Using PBE+D3(BJ) in CP2K 2026.2, we calculated the volume per atom, minimum direct gap and density of 12 crystals that contain silicon, and the results are listed below. Unlike the other columns, the mean atomic mass comes straight from the formula rather than from the calculations.

```
crystal    structure  volume per atom (Å³)  minimum direct gap (eV)  density (g/cm³)  mean atomic mass (u)
SiO2        P6_3/mmc                  17.2                    6.716            1.929                 20.03
SiO2        I4_1/amd                   8.7                    6.567            3.821                 20.03
MgSiO3           R-3                   9.0                    5.887            3.706                 20.08
Si2GeO6         C222                  14.6                    4.531            2.834                 24.98
Si3N4         P6_3/m                  10.5                    4.428            3.183                 20.04
MgSiN2         I-42d                  10.6                    3.882            3.138                 20.10
SiC              R3m                  10.3                    3.429            3.248                 20.05
SiS2            Ibam                  23.5                    2.899            2.176                 30.74
SiO2        fluorite                   7.9                    2.002            4.213                 20.03
SiGeSn2O8         Pm                  10.6                    1.097            6.070                 38.84
SiTeO4          Cmmm                  11.3                    1.030            5.381                 36.61
SiSn3O8         Cmmm                  11.3                    0.744            6.255                 42.68
```

For density, the extremes are SiSn3O8 (6.255 g/cm³), with the highest value, and SiO2 (P6_3/mmc) (1.929 g/cm³), with the lowest value. A higher density mostly comes with a smaller minimum direct gap in this table, though not in every case. Counterexample: SiO2 (I4_1/amd), density 3.821 g/cm³, minimum direct gap 6.567 eV, against SiS2, density 2.176 g/cm³, minimum direct gap 2.899 eV. The density is higher for SiO2 (I4_1/amd), the minimum direct gap larger. The 8 crystals that contain oxygen have a mean density of 4.276 g/cm³. The rest average 2.936 g/cm³.